For 6 single layers, ionisation energy, electron affinity and band gap were computed at the optB86b-vdW level using VASP and are summarized in the table. The calculations used structures relaxed at the r2SCAN+D3(BJ) level.

| crystal | ionisation energy (eV) | electron affinity (eV) | band gap (eV) |
|---|---|---|---|
| AlClO | 7.9 | 2.00 | 5.9 |
| Sn4TeSe4S3 | 6.1 | 5.40 | 0.7 |
| BiSbTe3 | 5.3 | 4.52 | 0.8 |
| GaSe | 5.9 | 3.92 | 2.0 |
| TiGeTe6 | 4.9 | 4.54 | 0.4 |
| HfS2 | 6.5 | 5.21 | 1.3 |

A higher ionisation energy is mostly accompanied by a larger band gap. For Sn4TeSe4S3 and BiSbTe3 the trend does not hold: Sn4TeSe4S3 has the higher ionisation energy (6.1 eV, 5.3 eV for BiSbTe3), and its band gap of 0.7 eV is smaller than the 0.8 eV of BiSbTe3. The ionisation energy averages 5.4 eV over the 3 entries that contain tellurium and 6.8 eV over all other entries.